# Results for point defects in crystals that contain carbon: distance to the site's neighbours and change in volume per atom

This table gives the distance to the site's neighbours and change in volume per atom of 6 point defects in crystals that contain carbon as calculated with PET-OMat-S in UPET.

```
crystal   crystal structure                                              defect  mean distance to neighbours (Å)  change in volume (%)
Si5Ge2C3              I-4m2                                              20% In                             2.22                   7.3
TaNbCN                 Pmm2                                             12.5% P                             2.45                   3.3
HfSiC2                  R3m  3.85% P, +2.25% biaxial strain in the (0001) plane                             2.38                   1.1
Fe3C                   Pnma                                               25% B                             2.06                   1.0
Ti2Si3C5                R3m                                             16.7% P                             1.89                  -0.7
ScTaC2                 R-3m                           W-doped, cell of 28 atoms                             2.20                  -0.8
```

The change in volume per atom and the distance to the site's neighbours move mostly in the same direction: a larger change in volume per atom usually goes with a larger distance to the site's neighbours. Compare Si5Ge2C3 with 20% In with TaNbCN with 12.5% P: although Si5Ge2C3 with 20% In has the larger change in volume per atom, 7.3 % as opposed to 3.3 %, its distance to the site's neighbours (2.22 Å) is smaller than that of TaNbCN with 12.5% P (2.45 Å). No crystal here exceeds TaNbCN with 12.5% P in distance to the site's neighbours, which reaches 2.45 Å, and none falls below Ti2Si3C5 with 16.7% P, which comes to 1.89 Å.